Crystals of space group R3m: calculated shear modulus and mean nearest-neighbour distance

The shear modulus and mean nearest-neighbour distance in this table belong to 17 crystals of space group R3m and result from calculations with PBE in VASP.

```
crystal      shear modulus (GPa)  mean nearest-neighbour distance (Å)
Zn2BeHg2Te5                 17.8                                2.669
MnCdSe2                     14.4                                2.581
ZnCdSeS                     21.4                                2.440
AlIn4As3P2                  29.2                                2.572
GeS                         26.3                                2.554
Na3LiBrCl3                   4.0                                2.551
TaCu3SeS3                   24.0                                2.349
Mg2Zn2HgTe5                 14.9                                2.745
VCu3SeS3                    24.1                                2.265
ZnAlInS4                    27.3                                2.407
MgAlInO4                    66.7                                1.960
Ge4Te3S                     20.4                                2.668
MgHg4S5                     16.0                                2.557
MgHgTeSe                    13.8                                2.720
Si3SnC4                    142.7                                1.913
BaSrSO                      22.0                                2.838
ZnBe3Te3S                   37.5                                2.322
```

Si3SnC4 has the highest shear modulus in the table, 142.7 GPa, and Na3LiBrCl3 has the lowest, 4.0 GPa. You can see a tendency for the mean nearest-neighbour distance to be smaller where the shear modulus is higher. BaSrSO and Na3LiBrCl3 go against the tendency. The shear modulus of BaSrSO is higher (22.0 GPa, compared with 4.0 GPa), and still its mean nearest-neighbour distance is larger: 2.838 Å compared with 2.551 Å.